For 7 crystals of space group Pmmm, the densities of states near the Fermi level were calculated with HISS using the unnamed code. The results are collected in the following table. The geometries were taken from an earlier relaxation carried out with r2SCAN. The mean atomic mass requires no calculation of the crystal, as it is fixed by the chemical formula.

```
crystal  DOS within 0.2 eV of the Fermi level (states/eV per atom)  mean atomic mass (u)
TiAl3                                                         0.34                 32.20
Ti3MoN4                                                       0.37                 36.95
RhIrWMo                                                       0.33                143.73
HfTi3N4                                                       0.28                 47.26
Ti3NbN4                                                       0.32                 36.57
ZrTi3N4                                                       0.30                 36.36
Al3Ni                                                         0.32                 34.91
```

Sorting the crystals by density of states near the Fermi level does not bring out any consistent trend in the mean atomic mass. The highest density of states near the Fermi level in the table belongs to Ti3MoN4 (0.37 states/eV per atom), the lowest to HfTi3N4 (0.28 states/eV per atom).